### A comparison of outward shift of the neighbours and defect formation energy across point defects in crystals that contain carbon

The outward shift of the neighbours and defect formation energy of 9 point defects in crystals that contain carbon are given in the table below. None of these values is measured: each was calculated with PBEsol in the unnamed code.

| crystal | crystal structure | defect | mean outward shift of neighbours (Å) | defect formation energy (eV) |
|---|---|---|---|---|
| HfTa2NbC4 | C2/m | Hf-on-Ta antisite, cell of 32 atoms | 0.03 | −0.631 |
| Ti6CN5 | C2/m | Ti vacancy (next to 6 N), cell of 23 atoms | 0.07 | 4.150 |
| Zr5C3N2 | R-3m | N vacancy, cell of 39 atoms | 0.05 | 3.292 |
| CaC2 | I4/mmm | Ca vacancy, cell of 47 atoms | 0.05 | 8.207 |
| ZrHfC2 | R-3m | Hf vacancy, cell of 27 atoms | 0.12 | 9.703 |
| TiNbCN | C2/m | N-on-C antisite, cell of 32 atoms | 0.01 | −1.481 |
| SnC | P6_3mc | Sn vacancy (site 2 of 2), +0.8% biaxial strain in the (0001) plane, cell of 31 atoms | 0.23 | 6.207 |
| Si2Ge2SnC | P3m1 | Si-on-Ge antisite (3-fold site), −2% biaxial strain in the (0001) plane, cell of 54 atoms | −0.03 | −0.070 |
| B4C | R-3m | B vacancy (next to 6 B), cell of 59 atoms | 0.03 | 5.295 |

The Sn vacancy in SnC comes out with the largest outward shift of the neighbours in the table, 0.23 Å, whilst the Si-on-Ge antisite in Si2Ge2SnC has the smallest outward shift of the neighbours, −0.03 Å. There is a general tendency for the defect formation energy to be higher where the outward shift of the neighbours is larger. One exception concerns the N vacancy in Zr5C3N2 and the B vacancy in B4C. The outward shift of the neighbours is larger for the N vacancy in Zr5C3N2 (0.05 Å) than for the B vacancy in B4C (0.03 Å), while the defect formation energy of the N vacancy in Zr5C3N2, at 3.292 eV, is lower than that of the B vacancy in B4C, at 5.295 eV. Only neutral defects are considered, and their energies assume that atoms are exchanged with the pure elements.